**Lattice parameter b, minimum optical phonon frequency and lattice parameter a of crystals of space group P2 that contain oxygen**

Here we look at 10 crystals of space group P2 that contain oxygen. Their lattice parameter b, minimum optical phonon frequency and lattice parameter a were calculated with SevenNet-l3i5, using SevenNet, and are given in the table.

| crystal | b (Å) | min. optical phonon at Γ (cm⁻¹) | a (Å) |
|---|---|---|---|
| ZrSiSnO6 | 6.401 | −74.61 | 5.65 |
| SiGeSnO6 | 6.032 | −96.94 | 5.39 |
| ZrSiGeO6 | 6.192 | −82.90 | 5.35 |
| LaScTa2O8 | 5.800 | 71.35 | 5.12 |
| Li6SbAsO8 | 6.040 | 131.21 | 5.06 |
| LuTa2AlO8 | 5.694 | 94.26 | 4.77 |
| ScTa2AlO8 | 5.645 | 100.65 | 4.69 |
| SiGe2PbO8 | 5.513 | 116.80 | 4.53 |
| CrCo2WO8 | 5.389 | 118.64 | 4.46 |
| SiGe2SnO8 | 5.419 | 153.31 | 4.42 |

When we compare the lattice parameter a with the minimum optical phonon frequency, we see that a larger lattice parameter a usually comes with a lower minimum optical phonon frequency. Li6SbAsO8 and ScTa2AlO8 depart from this pattern. The lattice parameter a is larger for Li6SbAsO8 (5.06 Å) than for ScTa2AlO8 (4.69 Å), yet the minimum optical phonon frequency of Li6SbAsO8, at 131.21 cm⁻¹, is higher than the 100.65 cm⁻¹ found for ScTa2AlO8. SiGe2SnO8 comes out with the highest minimum optical phonon frequency in the table, 153.31 cm⁻¹, while SiGeSnO6 has the lowest, −96.94 cm⁻¹. For the 5 crystals in the table that contain silicon, the mean minimum optical phonon frequency comes to 3.13 cm⁻¹. For all the others it is 103.22 cm⁻¹.

The phonon table uses negative numbers for imaginary frequencies. Where one of these shows up, the structure is not stable in this form.